## Crystals that contain lead: band gap and density

For 12 crystals that contain lead, band gap and density were calculated with MS2 in VASP, and the table gives the results. These calculations do not show whether all of these crystals can be made, and some exist only on paper.

| crystal | band gap (eV) | density (g/cm³) |
|---|---|---|
| SnPb (I-4m2) | 0.00 | 9.377 |
| Li2PbBiN (P4mm) | 0.00 | 7.826 |
| HgPb3Te4 (Pm-3m) | 0.00 | 8.669 |
| Li2PbBiSb (P4mm) | 0.00 | 6.635 |
| SnPb3 (I-42d) | 0.00 | 10.288 |
| Ge5Pb3 (P3m1) | 0.00 | 6.988 |
| BaPbO3 (Imma) | 0.16 | 8.199 |
| Cs2PbSe3 (C2/m) | 1.39 | 4.645 |
| ScNbPb2O6 (Pmm2) | 2.30 | 7.773 |
| PbZrO3 (cubic perovskite) | 2.43 | 8.078 |
| HfPbO3 (cubic perovskite) | 2.48 | 10.444 |
| CsPbI3 (Cmcm) | 2.53 | 5.161 |

At the ends of the density range stand Cs2PbSe3, with 4.645 g/cm³, and HfPbO3, with 10.444 g/cm³. No clear link between band gap and density appears here.